**Summary of outward shift of the neighbours, defect formation energy and maximum shift of a host atom for point defects in crystals that contain gallium**

For 8 point defects in crystals that contain gallium, the outward shift of the neighbours, defect formation energy and maximum shift of a host atom were calculated with SevenNet-l3i5, using SevenNet, and are summarised in the table.

| crystal | crystal structure | defect | mean outward shift of neighbours (Å) | defect formation energy (eV) | max. shift of a host atom (Å) |
|---|---|---|---|---|---|
| AlGa2As3 | Cmc2_1 | Al-on-As antisite (next to 1 Al and 3 Ga), cell of 24 atoms | 0.1 | 2.1 | 0.1 |
| Ga2AsP | P-4m2 | P-on-As antisite, cell of 32 atoms | -0.1 | -0.1 | 0.1 |
| AlGa4As4P | R3m | P-on-As antisite (site 4 of 4), cell of 30 atoms | -0.1 | -0.1 | 0.1 |
| TaNbGa6 | C2/m | Ga vacancy (next to 8 Ga, 2 Nb and 2 Ta), cell of 23 atoms | -0.1 | 1.2 | 0.2 |
| AlGa4InN6 | Cm | In-on-Ga antisite (site 4 of 4), cell of 36 atoms | 0.1 | 1.2 | 0.2 |
| GaAlAs2 | Cm | Al vacancy (site 3 of 3), cell of 23 atoms | -0.2 | 2.6 | 0.2 |
| Al3Ga4As7 | Cm | Al vacancy (site 1 of 3), cell of 41 atoms | -0.2 | 2.4 | 0.3 |
| Ga6SbAs5 | Cm | As vacancy (site 5 of 5), cell of 23 atoms | -0.2 | 2.6 | 0.6 |

On the whole, the defect formation energy is higher where the maximum shift of a host atom is larger, although the tendency is not strict. An exception is seen for the Ga vacancy in TaNbGa6 and the Al-on-As antisite in AlGa2As3: the Ga vacancy in TaNbGa6 has the larger maximum shift of a host atom of the two (0.2 Å against 0.1 Å), yet its defect formation energy is lower (1.2 eV against 2.1 eV).

The defects are neutral, and their energies are given for atoms exchanged with the pure elements.